Band gaps of crystals that contain strontium

For 11 crystals that contain strontium I calculated the band gaps with PBEsol, using PySCF, and collected the results below. All structures come from an earlier relaxation with PBE. Mean atomic mass comes from the formula alone, not from the calculations.

```
crystal,structure,band gap (eV),mean atomic mass (u)
SrCaAl2O6,P4/mmm,0.0,27.8
SrTiO3,cubic perovskite,1.7,36.7
SrCaZr2O6,I-42m,3.7,40.6
Sr2ZrTiO6,P4mm,2.4,41.0
Sr2HfTiO6,P4/mmm,1.7,49.8
Sr2TaSnO6,Fm-3m,0.0,57.1
Sr2TaSnO6,P4/mmm,0.0,57.1
SrSi,Cmcm,0.0,57.9
SrHfO3,I4/mcm,4.0,62.8
BaSrHf2O6,Cmmm,3.5,67.8
SrTe,rock salt,1.8,107.6
```

There is no clear trend linking band gap to mean atomic mass among these crystals. The 3 crystals that contain hafnium have a mean band gap of 3.1 eV, the others one of 1.2 eV.